### Computed minimum direct gaps for a set of crystals that contain aluminium

Here we compare 13 crystals that contain aluminium in terms of their minimum direct gaps. The values were computed with B3LYP, using the unnamed code. Before these calculations, all structures were relaxed with PBE. It should be kept in mind that the mean atomic mass follows from the formula alone and is not a computed result.

```
crystal,mean atomic mass (u),minimum direct gap (eV)
AlN (NiAs type),20.49,6.84
AlN (wurtzite),20.49,6.01
AlN (zinc blende),20.49,5.96
TaAlN2O (Cc),50.39,4.70
Al5AsP4 (R3m),33.37,3.58
AlN (WC type),20.49,3.34
AlAs (zinc blende),50.95,2.98
Al2AsP (P-4m2),39.96,2.83
AlCuSe2 (I-42d),62.12,2.44
AlGa2InS6 (Cm),47.36,2.29
Al2SbAs (P-4m2),62.66,1.85
AlIn5N6 (Pmm2),57.09,1.23
Al2BiAs (P-4m2),84.47,1.05
```

On the whole, the mean atomic mass is lower in crystals whose minimum direct gap is larger, although not in every case. The tendency breaks down for TaAlN2O and AlN (WC type): TaAlN2O has the larger minimum direct gap of the two (4.70 eV against 3.34 eV), yet its mean atomic mass (50.39 u) is higher than that of AlN (WC type) (20.49 u). The same kind of deviation appears for AlAs relative to AlGa2InS6. Here AlAs has the larger minimum direct gap, 2.98 eV against 2.29 eV, and yet a mean atomic mass of 50.95 u, which is higher than the value of 47.36 u for AlGa2InS6. For the 6 crystals that contain nitrogen, the minimum direct gap averages 4.68 eV. The other crystals in the table average 2.43 eV. Of the crystals in the table, AlN (NiAs type) has the largest minimum direct gap, at 6.84 eV, and Al2BiAs the smallest, at 1.05 eV.